## Band gaps of crystals with the rock-salt structure that contain chlorine

For 6 crystals with the rock-salt structure that contain chlorine, band gaps were calculated with PBE using Elk. The results are listed below. Before the calculations, each structure was relaxed with PBEsol. Mean atomic mass is taken from the formula and is not an output of the calculations.

```
crystal  mean atomic mass (u)  band gap (eV)
AgCl                    71.66            0.9
CsCl                    84.18            5.0
RbCl                    60.46            5.1
NaCl                    29.22            5.2
KCl                     37.27            5.3
LiCl                    21.20            6.5
```

LiCl has the largest band gap, 6.5 eV, and AgCl the smallest, 0.9 eV. In most pairs of crystals, the one with the higher mean atomic mass has the smaller band gap. Compare CsCl and AgCl: CsCl has the higher mean atomic mass (84.18 u, 71.66 u), yet its band gap of 5.0 eV is larger than that of AgCl, 0.9 eV.